A table of densities of states near the Fermi level for crystals that contain silver

Below are the densities of states near the Fermi level of 16 crystals that contain silver. They come from LDA calculations in FLEUR. All geometries had been optimized with r2SCAN before this work. The mean atomic mass follows directly from the composition. It is not computed.

```
crystal     structure  mean atomic mass (u)  DOS within 0.2 eV of the Fermi level (states/eV per atom)
Li2AgBi         F-43m                  82.7                                                      0.075
AlAg7           Fm-3m                  97.8                                                      0.232
CdAg        CsCl type                 110.1                                                      0.251
InCu2Ag         F-43m                  87.4                                                      0.271
Cu2AgGe            Pm                  76.9                                                      0.276
Ag5Sn             R32                 109.7                                                      0.276
Cu2Ag           P-3m1                  78.3                                                      0.292
InAg6Sn          Pmm2                 110.1                                                      0.315
Al4Ni3Ag       P4/mmm                  49.0                                                      0.332
AlAg             P2/m                  67.4                                                      0.333
AgSn        NiAs type                 113.3                                                      0.372
InAgAu2Sn4       P2/m                 136.4                                                      0.446
ZrAg5Sn2         Pmm2                 108.5                                                      0.458
TaAlNiAg        F-43m                  93.6                                                      0.538
NbAg5Sn2         Pmm2                 108.7                                                      0.546
ScAg        CsCl type                  76.4                                                      0.893
```

The density of states near the Fermi level ranges from 0.075 states/eV per atom for Li2AgBi to 0.893 states/eV per atom for ScAg. In this table, mean atomic mass and density of states near the Fermi level show no clear relation.